Density of states near the Fermi level, mean nearest-neighbour distance, Fermi velocity and density of crystals of the CsCl type that contain molybdenum

In this section I turn to 7 crystals of the CsCl type that contain molybdenum. Their density of states near the Fermi level, mean nearest-neighbour distance, Fermi velocity and density, as listed below, come from calculations with PBE that I carried out in VASP.

```
crystal,DOS within 0.2 eV of the Fermi level (states/eV per atom),mean nearest-neighbour distance (Å),mean Fermi velocity (×10⁵ m/s),density (g/cm³)
NiMo,1.58,2.5928,3.25,9.569
MoSi,1.15,2.6385,4.42,7.283
ReMo,0.99,2.7154,6.00,15.200
TiMo,1.79,2.7391,4.05,7.548
PtMo,1.72,2.7489,3.91,15.112
TaMo,0.63,2.7968,7.51,13.651
MgMo,1.58,2.8077,3.67,5.860
```

The mean nearest-neighbour distance ranges from 2.5928 Å for NiMo to 2.8077 Å for MgMo. Between Fermi velocity and mean nearest-neighbour distance the table shows no evident connection.

With PBE, one should expect volumes slightly above the measured values and densities slightly below them.